For 12 crystals of two elements the calculated density of states near the Fermi level and Fermi velocity are given below. The calculations used HSE06 and were run in the unnamed code. Structural relaxation was done beforehand with PBEsol. The mean atomic mass needs no calculation, since it follows from the formula of each crystal.

| crystal | DOS within 0.2 eV of the Fermi level (states/eV per atom) | mean Fermi velocity (×10⁵ m/s) | mean atomic mass (u) |
|---|---|---|---|
| InBi (P4/nmm) | 0.23 | 7.673 | 161.9 |
| HgSe (I4/mmm) | 0.36 | 8.072 | 139.8 |
| In3Au (Pmm2) | 0.38 | 13.715 | 135.4 |
| Ag3Au (Pmm2) | 0.21 | 12.861 | 130.1 |
| AuPd3 (Pmm2) | 0.94 | 3.380 | 129.1 |
| Cu3Au (Pmm2) | 0.21 | 11.591 | 96.9 |
| ZrAs (NiAs type) | 0.47 | 4.812 | 83.1 |
| ZrAs (wurtzite) | 1.51 | 1.684 | 83.1 |
| Cu2Rh (Immm) | 0.64 | 4.482 | 76.7 |
| Cu2Ru (Immm) | 0.60 | 5.644 | 76.1 |
| AgO (P4_2/mmc) | 0.29 | 4.835 | 61.9 |
| CuO (P4_2/mmc) | 0.37 | 4.148 | 39.8 |

Crystals with a higher density of states near the Fermi level tend to have a lower Fermi velocity, though not in every case. Compare In3Au and InBi: density of states near the Fermi level 0.38 states/eV per atom and 0.23 states/eV per atom, Fermi velocity 13.715 ×10⁵ m/s and 7.673 ×10⁵ m/s. Here the crystal with the higher density of states near the Fermi level has the higher Fermi velocity, against the trend. The same kind of departure appears for Cu2Ru and CuO. Here Cu2Ru reaches a higher density of states near the Fermi level, 0.60 states/eV per atom as opposed to 0.37 states/eV per atom, and still its Fermi velocity is higher, at 5.644 ×10⁵ m/s compared with 4.148 ×10⁵ m/s for CuO.